Collected below are the surface energy and mean nearest-neighbour distance of 20 films with (100) faces, obtained from PBE calculations carried out with CP2K.

```
crystal        crystal structure    film  surface energy (J/m²)  mean nearest-neighbour distance (Å)
Nb3B2(100)                P4/mbm   6.2 Å                    3.1                               2.1328
HfCo2Si2(100)             I4/mmm   5.6 Å                    2.7                               2.3337
OsB2(100)                   Pmmn   5.8 Å                    2.5                               1.8657
TiSi(100)                   Pnma   6.5 Å                    2.3                               2.4498
NbAs(100)                 I4_1md   5.2 Å                    2.2                               2.5892
RuAs2(100)                  Pnnm   8.1 Å                    1.9                               2.4285
TiNbSi2(100)                Immm   7.2 Å                    1.9                               2.5717
AlNiCu(100)                 I4mm   7.3 Å                    1.9                               2.4570
NbGaO4(100)                 Cmmm   9.8 Å                    1.8                               1.9212
Ti2Si3Ge(100)                 C2   6.4 Å                    1.7                               2.5523
NiGe(100)                   Pnma   5.4 Å                    1.5                               2.3693
ZrNiSi2(100)              Pmn2_1   3.8 Å                    1.5                               2.4291
RuO2(100)                 rutile   6.7 Å                    1.4                               1.9309
NiPtGe2(100)              Pmn2_1   7.3 Å                    1.2                               2.4268
Pd2SiGe(100)              Pmn2_1   5.2 Å                    1.1                               2.4517
NbRuO4(100)                 Cmmm   9.7 Å                    1.1                               1.9648
HfSnO4(100)                 Cmmm  10.1 Å                    1.0                               2.0356
ZrSe2(100)                Pca2_1  13.3 Å                    0.7                               2.6110
LaTaO4(100)                I-4m2   6.0 Å                    0.6                               2.0000
TiO2(100)               P4_2/mnm   9.3 Å                    0.6                               1.8513
```

The crystals TiSi(100) and Pd2SiGe(100) have nearly the same mean nearest-neighbour distance (2.4498 Å and 2.4517 Å), yet they differ clearly in surface energy, with 2.3 J/m² and 1.1 J/m². The mean nearest-neighbour distance gives little indication of the surface energy here. The 6 crystals that contain oxygen have a mean surface energy of 1.1 J/m², compared with 1.9 J/m² for the rest.